**Crystals of space group C2 compared by bulk modulus and shear modulus**

Here we compare bulk modulus and shear modulus for 11 crystals of space group C2. The values come from calculations with PBEsol, run in the unnamed plane-wave code.

| crystal | bulk modulus (GPa) | shear modulus (GPa) |
|---|---|---|
| Li2In4Bi2SeS3 | 34.0 | 13.3 |
| Ga2Cu2TeS3 | 77.2 | 34.0 |
| Ga4Cu2P2SeS3 | 83.3 | 40.0 |
| Al2Au2SeS3 | 51.4 | 19.0 |
| Ga2Cu2Te3S | 62.2 | 28.7 |
| In2Cu2SeS3 | 72.5 | 25.5 |
| AlGaP2S8 | 23.1 | 16.9 |
| Al2Ag2SeS3 | 70.4 | 19.9 |
| SiGe2SnO8 | 14.1 | 19.4 |
| InTlTe5 | 19.2 | 14.1 |
| Al2Cu2SeS3 | 86.3 | 34.4 |

- Of all the crystals here, Al2Cu2SeS3 has the highest bulk modulus. Its value is 86.3 GPa. The lowest bulk modulus is that of SiGe2SnO8, 14.1 GPa.
- Bulk modulus and shear modulus tend to move together. Where the bulk modulus is higher, the shear modulus is mostly higher.
- One exception is Li2In4Bi2SeS3 compared with SiGe2SnO8. The bulk modulus of Li2In4Bi2SeS3 is higher (34.0 GPa against 14.1 GPa). Its shear modulus, 13.3 GPa, is still lower than the 19.4 GPa of SiGe2SnO8.
- In the series Al2Cu2SeS3 86.3 GPa, Al2Ag2SeS3 70.4 GPa, Al2Au2SeS3 51.4 GPa, only one element is replaced, down the same group. The bulk modulus drops step by step.